Listed below are 11 crystals that contain molybdenum, each with its shear modulus and elastic constant C12, all calculated with PET-OMat-S as implemented in UPET.

| crystal | structure | shear modulus (GPa) | C12 (GPa) |
|---|---|---|---|
| VMo3N4 | P-3m1 | 213.78 | 212.6 |
| AlMoN2 | P-3m1 | 198.79 | 143.5 |
| TaCrMo4N6 | P3m1 | 191.94 | 174.7 |
| CrWMo2N4 | P3m1 | 181.99 | 178.1 |
| NbRu6Mo | P4/mmm | 126.69 | 214.7 |
| NbWMo2 | Heusler | 102.54 | 157.4 |
| NiMoP2 | P-3m1 | 101.34 | 134.3 |
| AlIrMo2 | P4/mmm | 100.72 | 86.4 |
| Al5Mo | R32 | 94.66 | 40.4 |
| Co4Mo4SiGe3 | P-43m | 61.37 | 134.6 |
| Cu3Mo2 | P4/nmm | 22.47 | 122.2 |

At the extremes of the table are NbRu6Mo, whose elastic constant C12 of 214.7 GPa is the highest elastic constant C12 listed, and Al5Mo, whose elastic constant C12 of 40.4 GPa is the lowest elastic constant C12. The table shows a broad tendency for the elastic constant C12 to follow the shear modulus: where the shear modulus is higher, the elastic constant C12 is usually higher too.

AlMoN2 departs from this trend. Its shear modulus is higher than that of NbRu6Mo (198.79 GPa against 126.69 GPa), yet its elastic constant C12 is lower (143.5 GPa against 214.7 GPa). With a shear modulus of 102.54 GPa, NbWMo2 closely matches AlIrMo2 (100.72 GPa), but the elastic constant C12 of NbWMo2, 157.4 GPa, is clearly distinct from the 86.4 GPa of AlIrMo2. The 3 crystals that contain aluminium have a mean elastic constant C12 of 90.1 GPa, compared with 166.1 GPa for the remainder.